# Maximum shift of a host atom, outward shift of the neighbours and maximum gap near the Fermi level: antimony vacancies

We calculated the maximum shift of a host atom, outward shift of the neighbours and maximum gap near the Fermi level of 8 antimony vacancies with PBE+D3(BJ), using the unnamed plane-wave code. The table collects the results.

| crystal | crystal structure | defect | max. shift of a host atom (Å) | mean outward shift of neighbours (Å) | max. gap near the Fermi level (eV) |
|---|---|---|---|---|---|
| BiSbN2F2 | C2/c | Sb vacancy, cell of 23 atoms | 0.8 | 0.34 | 1.0 |
| Sb2Se3 | Pnma | Sb vacancy (6-fold site), cell of 39 atoms | 0.3 | -0.06 | 0.8 |
| BiSbS3 | P2_1/m | Sb vacancy, cell of 29 atoms | 0.3 | 0.10 | 0.8 |
| Sb2Te2S | R3m | Sb vacancy (3-fold site), cell of 34 atoms | 0.3 | 0.24 | 0.6 |
| BiSb3Te5Se | Cm | Sb vacancy (site 3 of 3), cell of 29 atoms | 0.1 | -0.04 | 0.4 |
| BiSb5Te9 | Cm | Sb vacancy (site 5 of 5), cell of 29 atoms | 0.2 | -0.04 | 0.3 |
| Bi2Sb4Te7Se2 | Cm | Sb vacancy (site 3 of 4), cell of 29 atoms | 0.2 | -0.11 | 0.2 |
| Sb2Te3 | R-3m | Sb vacancy, cell of 34 atoms | 0.1 | -0.05 | 0.2 |

Crystals with a larger maximum gap near the Fermi level mostly have a larger maximum shift of a host atom too. Compare the Sb vacancy in BiSb3Te5Se and the Sb vacancy in Bi2Sb4Te7Se2. The maximum gap near the Fermi level of the Sb vacancy in BiSb3Te5Se is larger, 0.4 eV against 0.2 eV, but its maximum shift of a host atom is smaller: 0.1 Å against 0.2 Å.